Computed band gaps of selected crystals that contain oxygen

Listed here are 14 crystals that contain oxygen with their band gaps. The values were calculated with G0W0@PBEsol, using VASP 6.6.1. All structures used here had first been relaxed with PBE+D3(BJ). The mean atomic mass is not a calculated result but follows directly from the formula.

| crystal | structure | mean atomic mass (u) | band gap (eV) |
|---|---|---|---|
| YBiTeO2 | I4mm | 91 | 1.5 |
| Bi2IBrO2 | P4mm | 109 | 2.6 |
| LiInO2 | P4/nmm | 38 | 2.6 |
| Ge2CO2 | I-4m2 | 38 | 2.8 |
| LiAsO3 | R3m | 26 | 2.9 |
| MgGeO3 | P4mm | 29 | 3.3 |
| AlGaO3 | R3m | 29 | 3.9 |
| MgAl2SiO6 | P-3m1 | 20 | 4.0 |
| MgTiO3 | P4mm | 24 | 4.6 |
| ZrO2 | CdI2 type | 41 | 5.7 |
| RbHO | P2_1/m | 34 | 5.7 |
| LiNO3 | R3m | 14 | 6.2 |
| NaHO | P2_1/m | 13 | 6.3 |
| LiHO | P2_1/m | 8 | 7.4 |

The band gap is largest for LiHO and smallest for YBiTeO2, the two values being 7.4 eV and 1.5 eV. As a rule, though not without exceptions, the crystals whose band gap is larger have the lower mean atomic mass. One exception is ZrO2: its band gap of 5.7 eV is larger than the 2.9 eV of LiAsO3, but its mean atomic mass, 41 u, is higher than that of LiAsO3, 26 u.